Crystals that contain germanium: formation energy and effective hole mass

This table holds calculated values for 13 crystals that contain germanium. It gives their formation energy and effective hole mass. LDA in CP2K was used.

```
crystal            formation energy (eV/atom)  hole mass (mₑ)
Ca3GeS (Pnma)                         -1.2534             0.8
Si9Ge (I-4)                            0.0031             0.2
Sc2Ge2Te5 (P-3m1)                     -0.7084             0.5
Zn2SiGeAs4 (Pc)                       -0.1421             0.1
YGeSb3Te7 (P3m1)                      -0.3809             0.1
GeSeS (P1)                            -0.3125             0.4
Ge3Sb2O9 (P6_3/m)                     -1.7119             1.4
Si3Ge3N8 (R-3m)                       -0.8398             0.7
ScInSiGeO7 (P1)                       -2.6922             1.9
SiGe5 (P2_1)                           0.1469             0.3
Sc2Ge2O7 (C2/c)                       -2.8798             2.6
SiGe2SnO8 (C2/m)                      -2.1789             1.4
Ge3SnO8 (C2/m)                        -1.9308             1.4
```

Crystals with a higher formation energy mostly have a smaller effective hole mass. One exception is SiGe5. It has a higher formation energy than YGeSb3Te7 (0.1469 eV/atom against -0.3809 eV/atom), but a larger effective hole mass (0.3 mₑ against 0.1 mₑ).